Table of formation energy, mean nearest-neighbour distance and band gap for crystals of space group P-43m

Listed here are 12 crystals of space group P-43m together with their formation energy, mean nearest-neighbour distance and band gap, which were obtained from LDA calculations in CP2K. No calculation is involved in the mean atomic mass, which follows from the composition given by the formula.

| crystal | formation energy (eV/atom) | mean nearest-neighbour distance (Å) | band gap (eV) | mean atomic mass (u) |
|---|---|---|---|---|
| In4Sb3As | -0.12 | 2.7091 | 0.00 | 112.44 |
| Ge5Sn3 | 0.05 | 2.5168 | 0.00 | 89.91 |
| Ge7Sn | 0.03 | 2.4573 | 0.00 | 78.39 |
| Cu3AsSe4 | -0.12 | 2.3645 | 0.00 | 72.68 |
| In4AsN3 | -0.02 | 2.2382 | 0.00 | 72.03 |
| Al4Sb3As | -0.25 | 2.5438 | 0.80 | 68.52 |
| GaAl3As4 | -0.45 | 2.4366 | 1.10 | 56.29 |
| Si3Ge5 | 0.02 | 2.3809 | 0.47 | 55.93 |
| MnInF4 | -2.13 | 1.9450 | 0.00 | 40.96 |
| Al3InP4 | -0.53 | 2.3772 | 1.65 | 39.96 |
| AlCuF4 | -2.60 | 1.7278 | 0.40 | 27.75 |
| AlB3N4 | -1.38 | 1.6235 | 3.57 | 14.43 |

In most cases, a higher mean atomic mass goes together with a higher formation energy. This does not hold for In4Sb3As compared with Si3Ge5. With a higher mean atomic mass, 112.44 u versus 55.93 u, In4Sb3As nonetheless has a lower formation energy, -0.12 eV/atom versus 0.02 eV/atom. Of all entries, AlCuF4 has the lowest formation energy at -2.60 eV/atom, whereas Ge5Sn3 reaches 0.05 eV/atom, the highest formation energy listed.